Computed density, formation energy and Poisson's ratio for a set of crystals of space group Pm

All entries in the table below, the density, formation energy and Poisson's ratio of 10 crystals of space group Pm, are results of calculations with PET-OMat-S+D3(BJ) performed in UPET.

| crystal | density (g/cm³) | formation energy (eV/atom) | Poisson's ratio |
|---|---|---|---|
| HfSn3Se5S3 | 5.828 | −0.675 | 0.275 |
| ZrSn3Se5S3 | 5.330 | −0.670 | 0.279 |
| TiSn3Se5S3 | 5.265 | −0.596 | 0.275 |
| In8Se5S3 | 5.165 | −0.529 | 0.274 |
| AlGaIn2Te2Se2 | 5.184 | −0.386 | 0.269 |
| Bi4Sb4Te5SeS6 | 6.563 | −0.247 | 0.308 |
| Bi2Sb2Te5Se | 7.164 | −0.199 | 0.281 |
| AlGaSbAs | 4.706 | −0.177 | 0.268 |
| BiSb3Te6 | 6.857 | −0.151 | 0.275 |
| Sb3As5Se12 | 5.615 | −0.150 | 0.333 |

As a rule, crystals with a higher Poisson's ratio also tend to have a higher density, though the tendency is not strict. A counterexample is provided by Sb3As5Se12 and BiSb3Te6. With a Poisson's ratio of 0.333, Sb3As5Se12 lies above BiSb3Te6 at 0.275, but its density, at 5.615 g/cm³, is lower than the 6.857 g/cm³ found for BiSb3Te6.